# How films with (001) faces that contain antimony compare in mean nearest-neighbour distance and density of states near the Fermi level

Here are 8 films with (001) faces that contain antimony with their mean nearest-neighbour distance and density of states near the Fermi level. Every value comes from a PBEsol calculation run in the unnamed code.

```
crystal	crystal structure	film	mean nearest-neighbour distance (Å)	DOS within 0.2 eV of the Fermi level (states/eV per atom)
NiSbS(001)	P2_13	8.8 Å	2.33	0.4
AuSnSb(001)	P2_13	10.0 Å	2.69	0.3
InAu3BiSb(001)	P2_1/m	8.8 Å	2.71	0.4
AuSn2Sb2(001)	C2/c	9.8 Å	2.76	0.4
Th2SbAs(001)	–	13 Å, As at the surface	3.02	0.8
Th2SnSb(001)	–	13 Å, Sn at the surface	3.12	0.7
ThSb(001)	rock salt	12.6 Å	3.12	0.8
Th2BiSb(001)	–	13 Å, Bi at the surface	3.14	0.8
```

Of all the crystals here, Th2BiSb(001) has the largest mean nearest-neighbour distance (3.14 Å) and NiSbS(001) the smallest (2.33 Å). Look down the table and a trend appears: crystals whose mean nearest-neighbour distance is larger usually have a density of states near the Fermi level that is higher. Th2SnSb(001) and Th2SbAs(001) go against this trend. Th2SnSb(001) has the larger mean nearest-neighbour distance (3.12 Å against 3.02 Å), yet its density of states near the Fermi level is lower, at 0.7 states/eV per atom against 0.8 states/eV per atom.